## Crystals that contain sulfur: calculated density of states near the Fermi level and mean nearest-neighbour distance

Below are 8 crystals that contain sulfur. Their density of states near the Fermi level and mean nearest-neighbour distance come from revTPSS calculations carried out in VASP. The mean atomic mass was obtained from the chemical formula rather than from the calculations.

<table>
<tr><th>crystal</th><th>structure</th><th>mean atomic mass (u)</th><th>DOS within 0.2 eV of the Fermi level (states/eV per atom)</th><th>mean nearest-neighbour distance (Å)</th></tr>
<tr><td>LuS</td><td>rock salt</td><td>103.5</td><td>0.41</td><td>2.674</td></tr>
<tr><td>Cu3SbS4</td><td>P-43m</td><td>55.1</td><td>0.39</td><td>2.402</td></tr>
<tr><td>LiTiS2</td><td>P-3m1</td><td>29.7</td><td>0.50</td><td>2.485</td></tr>
<tr><td>MnCoS</td><td>half-Heusler</td><td>48.6</td><td>0.65</td><td>2.328</td></tr>
<tr><td>Ni2SeS</td><td>P3m1</td><td>57.1</td><td>0.83</td><td>2.188</td></tr>
<tr><td>KTaS3</td><td>cubic perovskite</td><td>63.2</td><td>0.33</td><td>2.624</td></tr>
<tr><td>CrS</td><td>NiAs type</td><td>42.0</td><td>0.67</td><td>2.414</td></tr>
<tr><td>NiCu2PbS4</td><td>I-4</td><td>65.2</td><td>0.64</td><td>2.274</td></tr>
</table>

LuS has the largest mean nearest-neighbour distance in the table, 2.674 Å, and Ni2SeS the smallest, 2.188 Å. Crystals with a larger mean nearest-neighbour distance mostly have a lower density of states near the Fermi level. For LiTiS2 and Cu3SbS4, the mean nearest-neighbour distance is 2.485 Å and 2.402 Å, and the density of states near the Fermi level is 0.50 states/eV per atom and 0.39 states/eV per atom. Here the crystal with the larger mean nearest-neighbour distance has the higher density of states near the Fermi level, against the tendency. Cu3SbS4 and CrS have nearly the same mean nearest-neighbour distance, 2.402 Å and 2.414 Å, but clearly different densities of states near the Fermi level, 0.39 states/eV per atom and 0.67 states/eV per atom.